## Surface energy and work function computed for films that contain nickel

Calculations with PBE in GPAW were carried out for 9 films that contain nickel, and the resulting surface energy and work function are tabulated below.

| crystal | crystal structure | film | surface energy (J/m²) | work function (eV) |
|---|---|---|---|---|
| FeNi2Pt(110) | Pmmm | 6.4 Å | 1.718 | 5.1 |
| NiCuTe2(10-10) | P-3m1 | 10.8 Å | 0.385 | 4.8 |
| NiRu(10-10) | R-3m | 6.1 Å | 2.483 | 4.8 |
| Ni3S2(10-11) | R32 | 4.1 Å | 0.729 | 4.7 |
| GaNi2As(100) | Pmn2_1 | 6.9 Å | 1.215 | 4.6 |
| NiPtGe2(100) | Pmn2_1 | 5.5 Å | 1.212 | 4.5 |
| Al3NiAg2(110) | P4/mmm | 4.2 Å | 0.991 | 4.3 |
| AlNiPtAs(100) | Pmn2_1 | 3.7 Å | 1.008 | 4.3 |
| TiZnNiCu(110) | P4mm | 4.3 Å | 1.341 | 4.2 |

The work function and the surface energy do not appear to be related in any clear way here. The highest surface energy in the table is found for NiRu(10-10) (2.483 J/m²), the lowest for NiCuTe2(10-10) (0.385 J/m²).